# Results for Debye temperature and bulk modulus of crystals of space group P3m1 that contain germanium

Below, 7 crystals of space group P3m1 that contain germanium are listed together with their Debye temperature and bulk modulus, which were obtained from PET-OMat-S calculations in UPET 0.3.1. The mean atomic mass in the table is not a result of the calculations but follows from the formula.

```
crystal,mean atomic mass (u),elastic Debye temperature (K),bulk modulus (GPa)
MgGeN2,31.2,588.28,125
Li18Si3Ge5,22.0,448.24,36
Ge5C3,49.9,419.21,108
Si5Ge6Sn,57.9,371.38,66
CdGePN,57.5,333.34,75
CdGeAsN,68.5,281.18,66
CdGeSbN,80.2,225.15,54
```

Of all entries, MgGeN2 has the highest Debye temperature, at 588.28 K, while CdGeSbN has the lowest, at 225.15 K. A tendency is seen for the Debye temperature to fall as the mean atomic mass rises: a higher mean atomic mass mostly goes with a lower Debye temperature.

This tendency is not followed by MgGeN2 and Li18Si3Ge5. Although MgGeN2 has the higher mean atomic mass (31.2 u, compared with 22.0 u for Li18Si3Ge5), its Debye temperature of 588.28 K is higher than the 448.24 K of Li18Si3Ge5. The 3 crystals that contain cadmium have a mean Debye temperature of 279.89 K. For the others, the mean is 456.78 K. A steady fall of the Debye temperature is found down the group in the series CdGePN 333.34 K, CdGeAsN 281.18 K, CdGeSbN 225.15 K.

These calculations do not establish that all of the crystals can be made. Some of them exist only on paper.